# The minimum direct gaps of crystals of four elements

The entries of the following table give the minimum direct gaps of 11 crystals of four elements, as computed with WC in FLEUR. All structures entering these calculations had previously been relaxed with PBEsol. The column for the mean atomic mass requires no calculation, as its values are determined by the chemical formula alone. Whether all of these crystals can be made is not something calculations of this kind can show, and some exist only on paper.

| crystal | structure | minimum direct gap (eV) | mean atomic mass (u) |
|---|---|---|---|
| ScAlGaN3 | P3m1 | 2.554 | 30.61 |
| Si2GeSnO8 | Cmm2 | 2.390 | 31.29 |
| ZrZnAl2N4 | Pm | 2.470 | 33.32 |
| Na6LiAuS4 | C2/m | 2.754 | 39.17 |
| AlGaInN3 | P3m1 | 0.811 | 42.26 |
| Rb2NaInF6 | Fm-3m | 5.523 | 42.27 |
| CaGaSnH | P3m1 | 0.903 | 57.38 |
| MgCdSeS | R3m | 1.559 | 61.94 |
| TiPbSO2 | P4mm | 1.412 | 63.83 |
| CdCu2SiTe4 | I-42m | 0.352 | 97.25 |
| MgCdHgTe3 | P3m1 | 0.272 | 120.02 |

Among all entries, the largest minimum direct gap is found for Rb2NaInF6 and the smallest minimum direct gap for MgCdHgTe3, with values of 5.523 eV and 0.272 eV respectively. The mean atomic mass and the minimum direct gap broadly move in opposite directions. Where the mean atomic mass is higher, the minimum direct gap is usually smaller. The trend does not hold for every pair. For Rb2NaInF6 the mean atomic mass is 42.27 u, higher than the 31.29 u of Si2GeSnO8, but the minimum direct gap of Rb2NaInF6 is 5.523 eV, which is larger than the 2.390 eV found for Si2GeSnO8. For AlGaInN3 and Rb2NaInF6, the mean atomic mass takes almost the same value (42.26 u and 42.27 u), whereas the minimum direct gap clearly does not (0.811 eV and 5.523 eV).